# Computed minimum direct gaps of crystals of three elements

The table lists 7 crystals of three elements with their minimum direct gaps. We calculated these values with HLE16, using VASP 6.6.1. The geometries come from an earlier relaxation with r2SCAN. The mean atomic mass follows from the composition. It is not an output of the calculations.

<table>
<tr><th>crystal</th><th>structure</th><th>minimum direct gap (eV)</th><th>mean atomic mass (u)</th></tr>
<tr><td>ZnGeP2</td><td>I-42d</td><td>1.824</td><td>49.99</td></tr>
<tr><td>Mg2TeS</td><td>R-3m</td><td>1.842</td><td>52.07</td></tr>
<tr><td>LaTaO4</td><td>Cmc2_1</td><td>1.965</td><td>63.98</td></tr>
<tr><td>La3NbO7</td><td>Cmcm</td><td>2.184</td><td>56.51</td></tr>
<tr><td>GaAgO2</td><td>R-3m</td><td>2.562</td><td>52.40</td></tr>
<tr><td>Ca2TeS</td><td>R-3m</td><td>3.006</td><td>59.95</td></tr>
<tr><td>Sr2TeS</td><td>R-3m</td><td>3.433</td><td>83.72</td></tr>
</table>

The minimum direct gap spans from 1.824 eV for ZnGeP2 to 3.433 eV for Sr2TeS. Crystals with a larger minimum direct gap tend to have a higher mean atomic mass. The trend is not strict. GaAgO2 and LaTaO4 run against this trend. GaAgO2 has the larger minimum direct gap (2.562 eV against 1.965 eV). Yet its mean atomic mass is lower (52.40 u against 63.98 u). Along the series Mg2TeS 1.842 eV, Ca2TeS 3.006 eV, Sr2TeS 3.433 eV, one element moves down its group. The minimum direct gap rises at each step.